## Results for crystals of three elements: effective electron mass and minimum direct gap

Calculated effective electron mass and minimum direct gap for 6 crystals of three elements are tabulated here. Method: PBE+D3(BJ), program: VASP 6.6.1. Relaxation was done separately, with LDA, ahead of these calculations. Unlike the other columns, the mean atomic mass needs no calculation: the formula fixes it.

| crystal | structure | mean atomic mass (u) | electron mass (mₑ) | minimum direct gap (eV) |
|---|---|---|---|---|
| CaZnO2 | P-4m2 | 34.4 | 0.33 | 2.076 |
| Cs5SeCl3 | P-62m | 94.4 | 0.52 | 0.955 |
| Si3GeO8 | C2 | 23.7 | 0.58 | 5.012 |
| Zn3SnO4 | C2/m | 47.4 | 0.51 | 1.368 |
| GaAlAs2 | P-4m2 | 61.6 | 0.15 | 1.245 |
| Rb5SeCl3 | P-62m | 68.1 | 0.48 | 0.736 |

The minimum direct gap spans 0.736 eV (Rb5SeCl3) to 5.012 eV (Si3GeO8). As a rule, though not without exceptions, a crystal with a larger minimum direct gap has a lower mean atomic mass. Not every pair follows this. For Cs5SeCl3 the minimum direct gap is 0.955 eV, for Rb5SeCl3 it is 0.736 eV, yet the mean atomic mass of Cs5SeCl3, at 94.4 u, is higher than the 68.1 u of Rb5SeCl3. The mean minimum direct gap is 2.819 eV among the 3 crystals that contain oxygen and 0.979 eV among the rest.